## Band gaps of selected crystals of space group I-42m

The table below lists band gaps for 8 crystals of space group I-42m, calculated with PBEsol in GPAW 26.7.0 with local orbitals. All calculations use structures relaxed previously with r2SCAN. Mean atomic mass is fixed by composition and is listed for reference, not as a result.

```
crystal,mean atomic mass (u),band gap (eV)
ZnCu2PbS4,65.99,0.00
Cu2HgSnS4,71.83,0.00
CdCu2SnTe4,108.58,0.00
Cu2HgPbS4,82.89,0.00
Si7C,26.08,0.33
ZnCu2GeS4,49.17,0.38
Si7Sn,39.41,0.42
ZnGa2S4,47.58,1.94
```

Sorting by mean atomic mass roughly reverses the order by band gap, with a higher mean atomic mass usually meaning a smaller band gap. The tendency breaks for ZnGa2S4 and Si7C. Although the mean atomic mass of ZnGa2S4 (47.58 u) is higher than that of Si7C (26.08 u), the band gap of ZnGa2S4 (1.94 eV) is larger than that of Si7C (0.33 eV). Splitting the table, the 5 crystals that contain copper average 0.08 eV in band gap, against 0.90 eV for all others.

The calculated band gaps here are from PBEsol, which usually underestimates them compared with measurement.